Calculations with PET-OMat-S, run in UPET 0.3.1, supplied the density and volume per atom of the 11 crystals that contain silicon collected in the table below. One column stands apart: the mean atomic mass is read off the formula, not obtained from the calculations.

| crystal | structure | density (g/cm³) | volume per atom (Å³) | mean atomic mass (u) |
|---|---|---|---|---|
| InAg6Si | P4/mmm | 9.097 | 18.0 | 99 |
| Ta2Nb2Si3Ge | Pm | 8.897 | 16.4 | 88 |
| NbVW2Si4Ge4 | Pmma | 8.635 | 14.7 | 76 |
| TaNbSi2 | Pmmm | 8.600 | 15.9 | 83 |
| Hf3SiO8 | P2/m | 8.305 | 11.5 | 58 |
| HfNi6Si3Ge3 | P-6m2 | 8.228 | 12.9 | 64 |
| VFeNiSi | I-4m2 | 7.020 | 11.4 | 48 |
| Pd2SiO4 | spinel | 6.286 | 11.5 | 44 |
| AlCo2SiGe | P3m1 | 6.246 | 13.1 | 49 |
| Ni2RuSi3 | P-4m2 | 6.171 | 13.6 | 50 |
| Hf2Si2GeSnN8 | Pm | 6.077 | 14.0 | 51 |

As a rule, crystals with a higher mean atomic mass here also have a larger volume per atom, though the pattern is not without exceptions. Not every crystal follows suit. Although Hf3SiO8 exceeds AlCo2SiGe in mean atomic mass, with 58 u against 49 u, its volume per atom of 11.5 Å³ is smaller than that of AlCo2SiGe, which is 13.1 Å³. Among the 3 entries that contain niobium, the mean volume per atom is 15.7 Å³, while for the others it is 13.2 Å³. Of all the crystals listed, InAg6Si has the largest volume per atom, namely 18.0 Å³, and VFeNiSi the smallest, namely 11.4 Å³.